# Crystals that contain hafnium compared by longitudinal speed of sound and bulk modulus

For this comparison I took 11 crystals that contain hafnium and calculated their longitudinal speed of sound and bulk modulus with PET-OMat-S, using UPET 0.3.1.

| crystal | longitudinal speed of sound (km/s) | bulk modulus (GPa) |
|---|---|---|
| HfTi2TaO8 (Pmmm) | 7.0 | 209 |
| HfVO4 (P2_1) | 6.6 | 198 |
| HfNbO4 (P2_1) | 6.3 | 204 |
| Hf2TiRuN4 (Pmmm) | 6.1 | 251 |
| HfCrAlC (P6_3mc) | 5.9 | 142 |
| Hf3WO8 (Amm2) | 5.4 | 180 |
| YHf3Mn3Ge6 (P6mm) | 4.5 | 101 |
| HfAl (P4/mmm) | 4.4 | 105 |
| HfTiPb2N4 (Cm) | 3.8 | 76 |
| Hf3Mn (P4/mmm) | 3.6 | 113 |
| Hf2Ta3 (C2/m) | 3.4 | 135 |

If I sort the table by longitudinal speed of sound, HfTi2TaO8 comes out on top at 7.0 km/s and Hf2Ta3 at the bottom at 3.4 km/s. I see a general tendency for the bulk modulus to be higher when the longitudinal speed of sound is higher. It is a tendency, not a law. The rule does not hold for YHf3Mn3Ge6 compared with Hf2Ta3. Its longitudinal speed of sound is higher (4.5 km/s versus 3.4 km/s), but its bulk modulus is lower (101 GPa versus 135 GPa). A second exception involves HfVO4 and Hf2TiRuN4: HfVO4 has the higher longitudinal speed of sound (6.6 km/s against 6.1 km/s), yet its bulk modulus of 198 GPa is lower than the 251 GPa of Hf2TiRuN4.